# Table of mean nearest-neighbour distance, band gap and density for crystals that contain oxygen

For 11 crystals that contain oxygen, the mean nearest-neighbour distance, band gap and density below were calculated with rSCAN in VASP. That a crystal appears here does not mean it can be made. Some exist only on paper, and these calculations do not decide the question.

```
crystal            structure  mean nearest-neighbour distance (Å)  band gap (eV)  density (g/cm³)
NbPbO3      cubic perovskite                                2.195          0.000              8.7
BaWO4                 I4_1/a                                1.947          5.096              6.4
Sc2AlGaO6                 R3                                1.935          5.392              4.6
MgO              zinc blende                                1.970          4.356              2.8
Li5TaO5                 C2/m                                1.956          4.287              4.6
K2MgC2O6                R-3m                                1.623          4.773              2.8
BaSnCO                  P3m1                                2.225          0.269              5.7
ZrHf2Pb3O9            P4/mmm                                2.225          2.884              9.6
KLaO2                   R-3m                                2.556          4.236              4.7
LiCoO2                  R-3m                                1.956          1.808              5.1
Ba2ScCu3O7              Pmmm                                2.049          0.000              6.2
```

Where the mean nearest-neighbour distance is larger, the band gap is mostly smaller. One exception: KLaO2 has a larger mean nearest-neighbour distance than Ba2ScCu3O7 (2.556 Å against 2.049 Å), while its band gap is larger (4.236 eV against 0.000 eV). The band gap of MgO is 4.356 eV, that of LiCoO2 1.808 eV, although their mean nearest-neighbour distance is nearly the same (1.970 Å against 1.956 Å). The mean nearest-neighbour distance is largest for KLaO2 (2.556 Å) and smallest for K2MgC2O6 (1.623 Å).